We report here the electron affinity, minimum direct gap and ionisation energy of 10 films that contain arsenic. Each value comes from an LDA calculation run in GPAW 26.7.0. Before these calculations, all structures were relaxed with r2SCAN.

```
crystal            crystal structure    film  electron affinity (eV)  minimum direct gap (eV)  ionisation energy (eV)
InAs(110)                zinc blende  12.9 Å                   4.456                     0.50                   4.955
AlGa2Sb2As(11-20)               P3m1   8.5 Å                   4.220                     0.89                   4.995
Ga3Sb2As(100)                  I-4m2   4.2 Å                   4.308                     0.72                   5.024
AlGa4As5(010)                     Cm   6.0 Å                   4.948                     0.74                   5.250
BAs(110)                 zinc blende  22.0 Å                   5.079                     1.41                   5.308
GaAs(001)                       Pa-3   7.1 Å                   4.064                     1.52                   5.383
AlIn2As3(100)                  I-4m2   4.2 Å                   3.891                     1.50                   5.388
Al4Sb2AsP(010)                    Cm   4.1 Å                   3.687                     1.90                   5.531
Al2GaAsP2(010)                  Imm2   7.8 Å                   4.465                     1.64                   5.619
GaInAs2(11-20)                  P3m1   4.1 Å                   3.965                     1.69                   5.635
```

The ionisation energy ranges from 4.955 eV for InAs(110) to 5.635 eV for GaInAs2(11-20). The minimum direct gap and the ionisation energy tend to rise together: a larger minimum direct gap usually comes with a higher ionisation energy. Against this trend, AlGa2Sb2As(11-20) has a larger minimum direct gap than Ga3Sb2As(100) (0.89 eV versus 0.72 eV), and still the ionisation energy of AlGa2Sb2As(11-20) is lower: 4.995 eV against 5.024 eV.